For 8 tantalum-doped crystals, distance to the site's neighbours and maximum gap near the Fermi level were calculated with PBE in the unnamed plane-wave code and are tabulated below.

| crystal | crystal structure | defect | mean distance to neighbours (Å) | max. gap near the Fermi level (eV) |
|---|---|---|---|---|
| WMoSe4 | – | Ta-doped, sheet, cell of 36 atoms | 2.585 | 1.402 |
| MgCdSn2O6 | R3 | Ta-doped, cell of 40 atoms | 2.027 | 1.718 |
| Ca2NbBiO6 | Amm2 | Ta-doped, cell of 40 atoms | 1.862 | 3.207 |
| W3MoO12 | P4 | Ta-doped, cell of 32 atoms | 1.938 | 0.277 |
| SrTiO3 | cubic perovskite | Ta-doped, cell of 40 atoms | 1.981 | 2.014 |
| WMoO6 | P4mm | Ta-doped, cell of 32 atoms | 1.940 | 0.614 |
| ZrHfSi2O8 | I-4m2 | Ta-doped, cell of 48 atoms | 2.182 | 4.007 |
| ZrCdSeC | P3m1 | Ta-doped, cell of 36 atoms | 1.884 | 0.721 |

The distance to the site's neighbours appears unrelated to the maximum gap near the Fermi level within this set. A mean maximum gap near the Fermi level of 0.764 eV holds for the 3 crystals that contain molybdenum, compared with 2.333 eV for the others. The maximum gap near the Fermi level ranges from 0.277 eV for Ta-doped W3MoO12 to 4.007 eV for Ta-doped ZrHfSi2O8.